# Results for crystals that contain hafnium: elastic constant C11 and effective electron mass

The table lists the elastic constant C11 and effective electron mass of 11 crystals that contain hafnium. I calculated all values with PBE in the unnamed plane-wave code.

| crystal | structure | C11 (GPa) | electron mass (mₑ) |
|---|---|---|---|
| Mg2HfSiO6 | R3 | 331 | 0.54 |
| HfAl2PbO6 | P4/mmm | 327 | 0.50 |
| Sr2ZrHfO6 | P4/mmm | 322 | 0.52 |
| Ba2ZrHfO6 | P4/mmm | 299 | 0.53 |
| Mg2HfSnO6 | R3 | 284 | 0.40 |
| Sr2HfPbO6 | Fm-3m | 258 | 0.31 |
| HfZn2SnO6 | R3 | 255 | 0.28 |
| HfPbO3 | P4/mbm | 241 | 0.29 |
| MgHfO3 | P4/mbm | 225 | 0.32 |
| Hf3Ge3N8 | P-6 | 187 | 0.33 |
| Hf3Ge3N8 | R3 | 173 | 0.32 |

Crystals with a larger effective electron mass mostly have a higher elastic constant C11 as well. Against this trend, Hf3Ge3N8 (R3) has an elastic constant C11 of 173 GPa, which is lower than the 255 GPa of HfZn2SnO6, although its effective electron mass of 0.32 mₑ is larger than the 0.28 mₑ of HfZn2SnO6. In this set, Mg2HfSiO6 has the highest elastic constant C11 and Hf3Ge3N8 (R3) the lowest elastic constant C11, with values of 331 GPa and 173 GPa.